## Computed values of lattice parameter a and density for crystals with the spinel structure that contain oxygen

The following table gives the calculated lattice parameter a and density of 14 crystals with the spinel structure that contain oxygen. The calculations were carried out with SevenNet-l3i5 in SevenNet. The mean atomic mass is included for comparison. It is obtained from the formula rather than from the calculations.

```
crystal  a (Å)  density (g/cm³)  mean atomic mass (u)
NiRh2O4   8.62            6.824                  46.9
MnRh2O4   8.76            6.421                  46.4
ZnIn2O4   9.06            6.411                  51.3
Ga2CuO4   8.44            5.906                  38.1
CaRh2O4   8.99            5.665                  44.3
GeFe2O4   8.53            5.311                  35.5
Zn2SiO4   8.27            5.242                  31.8
Cr2GeO4   8.78            4.729                  34.4
AlFe2O4   8.38            4.578                  29.0
Mn2SiO4   8.52            4.336                  28.9
Al2CoO4   8.18            4.294                  25.3
MgV2O4    8.55            4.045                  27.2
MnAl2O4   8.30            4.012                  24.7
MgTi2O4   8.54            3.925                  26.3
```

At one end of the range lies ZnIn2O4, with a lattice parameter a of 9.06 Å, and at the other end lies Al2CoO4, with a lattice parameter a of 8.18 Å. The lattice parameter a tends to be larger where the mean atomic mass is higher.

Comparison of Ga2CuO4 with MgV2O4 shows a departure from this pattern. The mean atomic mass of Ga2CuO4 is higher (38.1 u compared with 27.2 u), whereas its lattice parameter a is smaller (8.44 Å compared with 8.55 Å). A mean lattice parameter a of 8.29 Å is obtained for the 3 crystals that contain aluminium, as compared with 8.64 Å for the others.